Point defects in crystals that contain germanium and their calculated maximum atomic spin moment and defect formation energy

We take 18 point defects in crystals that contain germanium and compare their maximum atomic spin moment and defect formation energy, calculated with PBEsol using Quantum ESPRESSO 7.5.

| crystal | crystal structure | defect | max. spin moment of an atom (μB) | defect formation energy (eV) |
|---|---|---|---|---|
| Ti2Pt2SiGe | R3m | Ti-on-Pt antisite (next to 3 Ge, 1 Si and 4 Ti), cell of 24 atoms | 1.033 | 4.66 |
| Hf3Ge3N8 | R3 | N vacancy (next to 1 Ge and 2 Hf), cell of 27 atoms | 0.076 | 2.68 |
| HfFeGe | P-62m | Ge vacancy (next to 6 Fe and 3 Hf), cell of 26 atoms | 1.231 | 2.52 |
| Si2GeN4 | P2_1/m | Si vacancy (site 1 of 2), cell of 27 atoms | 0.622 | 11.90 |
| V6HgGe | Pm-3 | Ge-on-Hg antisite, cell of 32 atoms | 0.041 | −2.48 |
| GeSn3O8 | Cmmm | Sn vacancy (site 2 of 2), cell of 23 atoms | 0.480 | 11.71 |
| Fe3Ge | Cu3Au type | Fe vacancy, cell of 31 atoms | 2.207 | 1.09 |
| Zn2GeO4 | I-42d | Zn vacancy, cell of 27 atoms | 0.209 | 6.45 |
| Ge2SiN4 | Cc | Ge vacancy (site 1 of 2), cell of 27 atoms | 0.474 | 8.49 |
| Al4GeO8 | C2/m | Al vacancy (4-fold site), cell of 25 atoms | 0.538 | 12.23 |
| FeCo2Ge | Heusler | Fe vacancy, cell of 31 atoms | 2.857 | 0.32 |
| Si9Ge | R3m | Si vacancy (site 9 of 9), cell of 29 atoms | 0.008 | 2.58 |
| YNbGe2O8 | I-4 | Nb interstitial, cell of 25 atoms | 0.187 | 3.32 |
| Si3Ge3N8 | Pm | Ge vacancy (site 1 of 3), cell of 27 atoms | 0.617 | 9.44 |
| SiGe5N8 | I-4 | Ge vacancy (site 1 of 2), cell of 27 atoms | 0.460 | 8.29 |
| Si5GeN8 | Pm | Si vacancy (site 1 of 5), cell of 27 atoms | 0.579 | 11.79 |
| Ni6SiGe | P4/mmm | Ge vacancy, cell of 31 atoms | 0.150 | 3.46 |
| Ge3Sn3N8 | Pm | Ge vacancy (site 2 of 3), cell of 27 atoms | 0.729 | 8.06 |

Looking at maximum atomic spin moment, the range runs from 0.008 μB for the Si vacancy in Si9Ge up to 2.857 μB for the Fe vacancy in FeCo2Ge. Sorting by defect formation energy does not put the maximum atomic spin moment in any recognisable order. Averaged over the 3 crystals that contain iron, the maximum atomic spin moment is 2.098 μB, against 0.414 μB for the rest.

The defects are neutral, and their energies refer to atoms exchanged with the pure elements.